For 8 point defects in crystals that contain sodium, the distance to the site's neighbours and maximum gap near the Fermi level were calculated with PBEsol, using Quantum ESPRESSO 7.5, and the results are collected in the following table.

| crystal | crystal structure | defect | mean distance to neighbours (Å) | max. gap near the Fermi level (eV) |
|---|---|---|---|---|
| Na3LiI4 | P-43m | Cd-doped, cell of 32 atoms | 3.1000 | 2.55 |
| Na3ClO | Pm-3m | 25% P | 2.5695 | 1.07 |
| NaInO2 | R-3m | 14.3% Pb | 2.5117 | 1.85 |
| Na2TaO3 | C2/m | Cd-doped, cell of 36 atoms | 2.4659 | 2.58 |
| NaScO2 | R-3m | 7.69% Hf, +4.5% biaxial strain in the (0001) plane | 2.1317 | 4.06 |
| BaNaSrClO6 | F-43m | Mg-doped, cell of 40 atoms | 2.1221 | 0.45 |
| NaNbO3 | R3c | 8.33% N | 2.0086 | 1.25 |
| Na3SbO3 | I-43m | N-doped, cell of 28 atoms | 1.9595 | 2.08 |

Sorting the crystals by maximum gap near the Fermi level gives no recognizable order in the distance to the site's neighbours. Cd-doped Na3LiI4 and Cd-doped Na2TaO3 have nearly the same maximum gap near the Fermi level (2.55 eV and 2.58 eV) but clearly different distances to the site's neighbours: 3.1000 Å and 2.4659 Å. The distance to the site's neighbours ranges from 1.9595 Å for N-doped Na3SbO3 to 3.1000 Å for Cd-doped Na3LiI4.